## Maximum atomic spin moments for a set of crystals of the NiAs type

For 8 crystals of the NiAs type, we calculated the maximum atomic spin moments with PBE, using GPAW. The results are collected in the table below. The crystal structures were relaxed beforehand with PBEsol, a different method from the one used for these values. The mean atomic mass is not a result of the calculations. It follows directly from the formula.

| crystal | max. spin moment of an atom (μB) | mean atomic mass (u) |
|---|---|---|
| CoCu | 1.6 | 61.24 |
| MnAs | 2.5 | 64.93 |
| VSe | 1.8 | 64.96 |
| MnSe | 3.8 | 66.95 |
| MnSb | 2.9 | 88.35 |
| CrTe | 3.0 | 89.80 |
| MnTe | 3.6 | 91.27 |
| MnBi | 3.4 | 131.96 |

Of all entries, MnSe has the largest maximum atomic spin moment (3.8 μB), while CoCu has the smallest (1.6 μB). The mean atomic mass and the maximum atomic spin moment broadly follow each other in this table: where one is higher, the other is mostly larger. An example that does not fit is CrTe, whose mean atomic mass (89.80 u) is higher than that of MnSe (66.95 u), although its maximum atomic spin moment (3.0 μB) is smaller than that of MnSe (3.8 μB). If we take only the 5 crystals that contain manganese, the mean maximum atomic spin moment is 3.2 μB, compared with 2.1 μB for the remaining ones.